Calculations with VASP 6.6.1 at the HSE06 level supply the extinction coefficient at 589 nm, formation energy and mean nearest-neighbour distance of the 8 crystals that contain arsenic assembled in the table. The column of mean atomic masses derives from the formulas and not from the calculations.

```
crystal           mean atomic mass (u)  extinction coefficient at 589 nm  formation energy (eV/atom)  mean nearest-neighbour distance (Å)
B2AsP (P-4m2)                       32                              0.00                      -0.293                               1.9942
Mg2AsP7 (P1)                        34                              0.10                      -0.360                               2.2736
Mg2ZnAs2 (P3m1)                     53                              0.14                      -0.591                               2.6115
MgAs2P2 (P2_1/c)                    47                              0.18                      -0.310                               2.3519
MgAs3P (Pc)                         56                              0.30                      -0.306                               2.3943
MgAs4 (P2_1/c)                      65                              0.37                      -0.311                               2.4738
ScAg2AsS4 (P2/m)                    58                              0.61                      -0.697                               2.6182
Mg2HgAs2 (P3m1)                     80                              1.14                      -0.422                               2.7179
```

The data suggest that the mean atomic mass is generally higher in crystals whose extinction coefficient at 589 nm is higher. One departure from the trend concerns MgAs2P2 and Mg2ZnAs2. Although the extinction coefficient at 589 nm of MgAs2P2 is higher, at 0.18 compared with 0.14, its mean atomic mass is lower, 47 u against 53 u. For the 4 crystals that contain phosphorus, the mean extinction coefficient at 589 nm comes to 0.14, and for the remaining crystals to 0.56. Of the crystals in the table, Mg2HgAs2 has the highest extinction coefficient at 589 nm, at 1.14, while B2AsP has the lowest, at 0.00.